**Results for films with (111) faces: surface energy and mean nearest-neighbour distance**

Each row of the table is one of 8 films with (111) faces. The columns give the surface energy and mean nearest-neighbour distance. All entries were obtained with PET-OMAD-S in UPET.

| crystal | crystal structure | film | surface energy (J/m²) | mean nearest-neighbour distance (Å) |
|---|---|---|---|---|
| Rh(111) | fcc | 8.7 Å | 2.17 | 2.62 |
| W(111) | bcc | 7.3 Å | 3.90 | 2.59 |
| YGa3(111) | Cu3Au type | 12.2 Å | 0.96 | 2.91 |
| Al3Ag(111) | Cu3Au type | 9.3 Å | 0.75 | 2.83 |
| TaRu3(111) | Cu3Au type | 8.9 Å | 2.54 | 2.63 |
| Al2Pd(111) | antifluorite | 17.2 Å | 1.15 | 2.52 |
| K(111) | bcc | 21.4 Å | 0.11 | 4.42 |
| Ir2P(111) | antifluorite | 9.7 Å | 2.30 | 2.37 |

W(111) has the highest surface energy of the table, 3.90 J/m². K(111) has the lowest, 0.11 J/m². Crystals with a higher surface energy mostly have a smaller mean nearest-neighbour distance.

TaRu3(111) and Al2Pd(111) go against this tendency. TaRu3(111) has the higher surface energy, 2.54 J/m² against 1.15 J/m². Yet its mean nearest-neighbour distance is larger, 2.63 Å against 2.52 Å. The tendency also fails for W(111) relative to Ir2P(111). Here W(111) is the crystal with the higher surface energy, 3.90 J/m² as opposed to 2.30 J/m². Its mean nearest-neighbour distance, however, is larger than that of Ir2P(111), with 2.59 Å as opposed to 2.37 Å.